Band gaps of 9 crystals of space group R-3c that contain oxygen, from PW91 calculations in FLEUR. Structures were relaxed beforehand with PBEsol. The mean atomic mass is not calculated but taken from the formula.

| crystal | mean atomic mass (u) | band gap (eV) |
|---|---|---|
| Ti2O3 | 29 | 0.0 |
| TiHgO3 | 59 | 1.5 |
| LiNbO3 | 30 | 2.6 |
| Ga2O3 | 37 | 2.8 |
| AlGaO3 | 29 | 3.1 |
| LaAlO3 | 43 | 4.1 |
| LaScO3 | 46 | 4.1 |
| YAlO3 | 33 | 5.1 |
| Al2O3 | 20 | 6.2 |

No clear link between mean atomic mass and band gap appears here. Band gap ranges from 0.0 eV for Ti2O3 to 6.2 eV for Al2O3. Mean band gap: 4.6 eV for the 4 crystals that contain aluminium, 2.2 eV for the rest.